We calculated the minimum direct gap, density and effective hole mass of 15 crystals of four elements with r2SCAN in the unnamed plane-wave code. The results are collected in the table below.

```
crystal      structure  minimum direct gap (eV)  density (g/cm³)  hole mass (mₑ)
LuScAl2O6        P-3m1                     4.90             5.68            1.17
Mg4SiGeO8        F-43m                     4.84             3.99            2.16
CsLaZr2O6         Amm2                     3.81             6.22            1.41
KNa2AgO2          I4mm                     2.64             3.43            2.13
YBiSeO2           Cmcm                     2.40             7.55            0.63
In2CdSiO6          R-3                     2.03             6.81            1.58
NbCu3Se3S          R3m                     2.03             5.18            0.64
Mg2GaAuS4        I-42m                     2.00             4.21            1.87
CsLiMoS4         F-43m                     1.97             2.14            1.25
Al3Ga5As4P4         Cm                     1.91             4.11            0.22
Mg2ZnCdSe4        P3m1                     1.88             4.32            0.48
B7Sb2As2P3         R3m                     1.53             4.75            0.33
Cd2Pb2TeS3         R3m                     1.10             5.48            0.38
YSc4InN6            Pm                     0.94             5.33            0.46
Zn5Te2Se2S         R3m                     0.93             5.26            0.27
```

There is no clear trend linking the density to the effective hole mass in this set of crystals. The highest density in the table belongs to YBiSeO2 (7.55 g/cm³), and the lowest to CsLiMoS4 (2.14 g/cm³).